## Calculated density and volume per atom across crystals that contain gold

Below are calculated density and volume per atom for 11 crystals that contain gold. The calculations used LDA and ran in the unnamed code.

<table>
<tr><th>crystal</th><th>density (g/cm³)</th><th>volume per atom (Å³)</th></tr>
<tr><td>AuPdSn8 (C222)</td><td>8.85</td><td>23.5</td></tr>
<tr><td>Na2Au (I4/mcm)</td><td>5.82</td><td>23.1</td></tr>
<tr><td>Ga2Au2Se3S (P3m1)</td><td>7.50</td><td>22.2</td></tr>
<tr><td>La2Mn3AuSi4 (P-4m2)</td><td>7.47</td><td>16.7</td></tr>
<tr><td>AlAu (R-3m)</td><td>11.45</td><td>16.2</td></tr>
<tr><td>AlAu (CsCl type)</td><td>11.90</td><td>15.6</td></tr>
<tr><td>In2Cu3Au3 (Amm2)</td><td>13.49</td><td>15.6</td></tr>
<tr><td>Au2PdPt (P-6m2)</td><td>18.61</td><td>15.5</td></tr>
<tr><td>NiAu3 (C2/m)</td><td>17.88</td><td>15.1</td></tr>
<tr><td>Cu4AuSn (C2)</td><td>11.67</td><td>13.5</td></tr>
<tr><td>Ni2Cu3Au3 (P2/m)</td><td>14.49</td><td>12.9</td></tr>
</table>

There is a clear trend. A larger volume per atom tends to come with a lower density. A few crystals may break it. The tendency does not hold for AuPdSn8 and La2Mn3AuSi4. With 23.5 Å³ against 16.7 Å³, AuPdSn8 has the larger volume per atom, but with 8.85 g/cm³ against 7.47 g/cm³, its density is higher. Heavier atoms explain the result. At 125 u on average, the atoms of AuPdSn8 outweigh those of La2Mn3AuSi4, at 75 u. This outweighs the larger volume per atom of AuPdSn8 and makes it the denser crystal. Au2PdPt has the highest density in the table, at 18.61 g/cm³. Na2Au has the lowest, at 5.82 g/cm³. By volume per atom, AlAu (CsCl type) and Au2PdPt are almost twins, at 15.6 Å³ and 15.5 Å³. By density they are not. It is 11.90 g/cm³ for AlAu (CsCl type) and 18.61 g/cm³ for Au2PdPt. Measured volumes are usually a bit larger than those from LDA. This makes the calculated densities slightly too high.